**Substitution energy, change in volume per atom and distance to the site's neighbours of hafnium-doped crystals**

Consider the 6 hafnium-doped crystals in the table below, whose substitution energy, change in volume per atom and distance to the site's neighbours have been obtained from LDA calculations run in Quantum ESPRESSO 7.5.

```
crystal  crystal structure                                                              defect  substitution energy (eV)  change in volume (%)  mean distance to neighbours (Å)
ZrTiN2                R-3m                                          Hf-doped, cell of 28 atoms                      -0.1                  -0.2                           2.2022
YScN2                 P3m1                                          Hf-doped, cell of 36 atoms                      -1.1                  -1.2                           2.2288
Ta3Nb2                C2/m                                          Hf-doped, cell of 25 atoms                       0.3                   0.7                           2.8690
Sc2VN3               P-3m1                                          Hf-doped, cell of 24 atoms                      -1.5                   3.2                           2.1530
TaRe                  Cmmm                                          Hf-doped, cell of 32 atoms                       0.0                   0.4                           2.7527
ScAlN2                R-3m  Hf-doped, +2% biaxial strain in the (0001) plane, cell of 32 atoms                      -0.1                   0.3                           2.1806
```

There is a general tendency for the substitution energy to be higher in crystals whose distance to the site's neighbours is larger, even if not every pair follows it. A case that runs against it is Hf-doped YScN2, whose distance to the site's neighbours of 2.2288 Å exceeds the 2.1806 Å of Hf-doped ScAlN2, while its substitution energy of -1.1 eV is lower than the value for Hf-doped ScAlN2, -0.1 eV. For the 3 crystals that contain scandium, the distance to the site's neighbours averages 2.1875 Å, whereas the remaining crystals have a mean of 2.6080 Å.

The defects are neutral, and their energies refer to atoms exchanged with the pure elements.